## Calculated band gaps for crystals of space group P3m1 that contain carbon

For 7 crystals of space group P3m1 that contain carbon, band gaps were computed with PW91, using VASP, and are collected below. For the structures, a prior PBE relaxation was used. The mean atomic mass follows from the formula alone and is not an output of the runs.

\begin{tabular}{lrr}
\hline
crystal & band gap (eV) & mean atomic mass (u) \\
\hline
TiSiC2 & 1.138 & 25.0 \\
Ti2Si3C5 & 1.100 & 24.0 \\
Hf2Si3C5 & 1.029 & 50.1 \\
Zr2Si3C5 & 0.796 & 32.7 \\
TaNbCN & 0.000 & 75.0 \\
Si5C & 0.000 & 25.4 \\
Hf3Ge2SnC2 & 0.000 & 102.9 \\
\hline
\end{tabular}

For Ti2Si3C5 1.100 eV, Zr2Si3C5 0.796 eV, Hf2Si3C5 1.029 eV, where only one element changes down a group, the band gap goes up at some steps and down at others. There is a general tendency for a higher mean atomic mass to come with a smaller band gap. Not every pair follows the tendency. The mean atomic mass of Hf2Si3C5 is higher than that of Si5C (50.1 u versus 25.4 u), while its band gap of 1.029 eV is larger than the 0.000 eV of Si5C. A pair worth recording: TiSiC2 and Si5C, nearly matched in mean atomic mass (25.0 u, 25.4 u) but clearly apart in band gap (1.138 eV, 0.000 eV).